# Calculated work function, surface energy and mean nearest-neighbour distance of films that contain platinum

For 16 films that contain platinum, the work function, surface energy and mean nearest-neighbour distance given in the table were obtained from PBE calculations performed with GPAW.

```
crystal           crystal structure    film  work function (eV)  surface energy (J/m²)  mean nearest-neighbour distance (Å)
PtTeSe(11-20)                  P3m1   9.8 Å               4.960                   0.74                                2.530
PdPtSi2(010)                 Pmc2_1   6.1 Å               4.867                   1.82                                2.401
NiPtSi2(100)                 Pmn2_1   7.0 Å               4.833                   1.57                                2.324
PtSi(001)                      Pnma   9.0 Å               4.795                   1.44                                2.422
PtGe(100)                      Pnma   8.7 Å               4.788                   1.28                                2.503
PtTe(11-20)                    R-3m   7.9 Å               4.787                   0.73                                2.606
TiPtSi2(100)                 Pmn2_1   6.1 Å               4.558                   1.07                                2.511
PdPtGe2(100)                 Pmn2_1   5.5 Å               4.528                   1.09                                2.489
HfPtSi(010)                    Pnma   3.9 Å               4.500                   1.99                                2.571
PtGe2(100)                     Pnnm   5.8 Å               4.490                   1.38                                2.456
HfPtGe2(100)                 Pmn2_1   7.7 Å               4.357                   1.33                                2.616
CuPtSn2(010)                   Pnnm  14.3 Å               4.326                   0.82                                2.667
Ti3Pt3SiGe2(100)              I-4m2   6.3 Å               4.297                   1.94                                2.515
TiPt(100)                      Pmma   6.9 Å               4.086                   1.82                                2.691
AuPtSn8(010)                   C222   5.9 Å               4.070                   0.25                                2.802
LuPtBi(110)            half-Heusler   7.1 Å               3.839                   1.01                                2.828
```

- In general, a larger work function goes along with a smaller mean nearest-neighbour distance in this set.
- Not all pairs follow the trend. For PtTeSe(11-20), the work function is larger than for PtGe2(100) (4.960 eV against 4.490 eV), while the mean nearest-neighbour distance of PtTeSe(11-20) (2.530 Å) is larger than that of PtGe2(100) (2.456 Å).
- A further exception concerns PtTe(11-20) and Ti3Pt3SiGe2(100): although PtTe(11-20) has the larger work function (4.787 eV against 4.297 eV), its mean nearest-neighbour distance of 2.606 Å is larger than the 2.515 Å found for Ti3Pt3SiGe2(100).
- The work function is largest for PtTeSe(11-20) (4.960 eV) and smallest for LuPtBi(110) (3.839 eV).